Using GPAW with WC, we computed the electron affinity, ionisation energy and minimum direct gap of 15 films with (11-20) faces. The table gives the values. We did not relax the structures again. They had been relaxed earlier with PBE.

```
crystal            crystal structure    film  electron affinity (eV)  ionisation energy (eV)  minimum direct gap (eV)
AlBPN(11-20)                    P3m1   9.5 Å                   3.498                   5.079                      1.6
MgZnO2(11-20)                    R3m   6.5 Å                   3.687                   5.683                      2.1
Al2InSb2As(11-20)               P3m1   8.7 Å                   4.047                   4.909                      1.2
AlGaPN(11-20)                    R3m   3.5 Å                   3.487                   5.888                      2.6
ZnS(11-20)                  wurtzite   5.8 Å                   3.605                   6.326                      2.7
Ga3AlN4(11-20)                  P3m1   4.8 Å                   4.207                   5.569                      1.4
CsRbH2(11-20)                   R-3m   6.6 Å                   1.084                   2.929                      2.0
AlInBiSb(11-20)                  R3m   9.2 Å                   3.916                   4.551                      0.7
In2CS(11-20)                     R3m  11.5 Å                   4.446                   4.733                      0.3
AlGaInP3(11-20)                 P3m1   8.0 Å                   4.130                   5.494                      1.6
GaInBiAs(11-20)                  R3m   8.9 Å                   3.999                   4.491                      0.5
GaP(11-20)                  wurtzite   5.8 Å                   4.521                   5.661                      1.5
K2PdC2(11-20)                  P-3m1  10.4 Å                   1.514                   2.651                      1.1
Ga2SbAs(11-20)                   R3m  10.6 Å                   4.163                   4.618                      0.5
ZnTe(11-20)                 wurtzite   4.4 Å                   2.988                   5.678                      2.7
```

On the whole, the minimum direct gap tended to be larger where the ionisation energy was higher. Comparing Al2InSb2As(11-20) with CsRbH2(11-20) gave an exception. Al2InSb2As(11-20) had a higher ionisation energy, 4.909 eV against 2.929 eV, and still a minimum direct gap that was smaller, 1.2 eV against 2.0 eV. We saw the same kind of deviation for In2CS(11-20) and K2PdC2(11-20). Here In2CS(11-20) showed the higher ionisation energy (4.733 eV, compared with 2.651 eV for K2PdC2(11-20)), but the minimum direct gap computed for In2CS(11-20), 0.3 eV, was smaller than the 1.1 eV computed for K2PdC2(11-20). ZnS(11-20) came out with the highest ionisation energy, 6.326 eV, while K2PdC2(11-20) had the lowest ionisation energy, 2.651 eV.